### Computed transverse speed of sound and maximum zone-centre phonon frequency without LO shift for crystals that contain aluminium

We calculated the transverse speed of sound and maximum zone-centre phonon frequency without LO shift of 8 crystals that contain aluminium. The method was optB88-vdW. The calculations ran in VASP 6.6.1.

```
crystal               transverse speed of sound (km/s)  max. phonon at Γ, no LO shift (cm⁻¹)
Al2CoPt (Heusler)                                2.703                                 314.2
Al3Co2 (P-3m1)                                   3.994                                 375.2
AlNi (CsCl type)                                 3.388                                 280.3
Al4PN3 (P-43m)                                   5.471                                 578.7
Li2TiAl (Heusler)                                4.253                                 456.6
AlRu2Mo (Heusler)                                2.813                                 298.5
Al2CoNi (Heusler)                                3.137                                 336.9
Al2Co (antifluorite)                             3.465                                 316.9
```

- Al4PN3 has the highest transverse speed of sound, with 5.471 km/s. Al2CoPt has the lowest, with 2.703 km/s.
- Crystals with a higher transverse speed of sound mostly have a higher maximum zone-centre phonon frequency without LO shift as well.
- The tendency does not hold for AlNi and Al2CoPt. The transverse speed of sound of AlNi is 3.388 km/s, that of Al2CoPt is 2.703 km/s. The maximum zone-centre phonon frequency without LO shift of AlNi is 280.3 cm⁻¹, that of Al2CoPt is 314.2 cm⁻¹, so it is lower for AlNi.